## The mean nearest-neighbour distance and Young's modulus of crystals of two elements

The table lists the mean nearest-neighbour distance and Young's modulus of 11 crystals of two elements, calculated with rev-vdW-DF2 in CP2K.

```
crystal    structure  mean nearest-neighbour distance (Å)  Young's modulus (GPa)
GeC3           P-4m2                               1.7322                 521.38
Si3N4          I-43d                               1.7554                 372.91
GaN      zinc blende                               1.9718                 253.36
AlN        rock salt                               2.0330                 513.41
WO2         fluorite                               2.1246                 162.98
AlP         wurtzite                               2.3789                 117.98
InSe            C2/m                               2.7184                  36.47
CdS        rock salt                               2.7540                  92.38
Sb2S3           R-3m                               2.7550                  65.52
InSb     zinc blende                               2.8752                  45.23
CaAl2    cubic Laves                               2.9926                  97.00
```

Among the crystals listed, GeC3 has the highest Young's modulus, at 521.38 GPa, and InSe the lowest Young's modulus, at 36.47 GPa. A larger mean nearest-neighbour distance tends to go with a lower Young's modulus, although not in every case.

One departure from the trend concerns CaAl2 and InSe. The mean nearest-neighbour distance is 2.9926 Å for CaAl2 and 2.7184 Å for InSe, while the Young's modulus is 97.00 GPa and 36.47 GPa respectively, so the Young's modulus of CaAl2 is higher. The mean Young's modulus is 379.89 GPa for the 3 crystals that contain nitrogen and 142.37 GPa for all other crystals in the table.